**Calculated density and lattice parameter a of crystals of space group P2/m that contain nitrogen**

For 9 crystals of space group P2/m that contain nitrogen, the table gives the density and lattice parameter a as calculated with PET-OMAD-S in UPET 0.3.1. The column of mean atomic mass comes from the formula, not from the calculations.

| crystal | density (g/cm³) | mean atomic mass (u) | a (Å) |
|---|---|---|---|
| Ta6CN5 | 15.31 | 97 | 5.352 |
| TiTa2NbN4 | 11.32 | 70 | 5.309 |
| HfTi7N8 | 6.79 | 39 | 5.199 |
| Y2ScAlN4 | 5.27 | 38 | 5.623 |
| Sc5InN6 | 5.15 | 35 | 5.506 |
| Ti8Al4CN3 | 4.34 | 34 | 5.164 |
| Sc6AlInN8 | 4.95 | 33 | 5.469 |
| Sc8AlInN10 | 4.84 | 32 | 5.470 |
| YAl5N6 | 4.55 | 26 | 5.166 |

In the table, the highest density belongs to Ta6CN5 (15.31 g/cm³) and the lowest density to Ti8Al4CN3 (4.34 g/cm³). Where the mean atomic mass is higher, the density is mostly higher as well. Ti8Al4CN3 runs against this tendency: its mean atomic mass is higher than that of Sc8AlInN10 (34 u vs. 32 u), but its density is lower (4.34 g/cm³ vs. 4.84 g/cm³). The lower density of Ti8Al4CN3 relative to Sc8AlInN10, despite heavier atoms, follows from its larger volume per atom: 13.037 Å³ for Ti8Al4CN3 and 11.013 Å³ for Sc8AlInN10. The mean density is 4.79 g/cm³ for the 5 crystals that contain aluminium and 9.64 g/cm³ for the others. These results say nothing about whether each crystal can be made, and some of them have only been proposed on paper.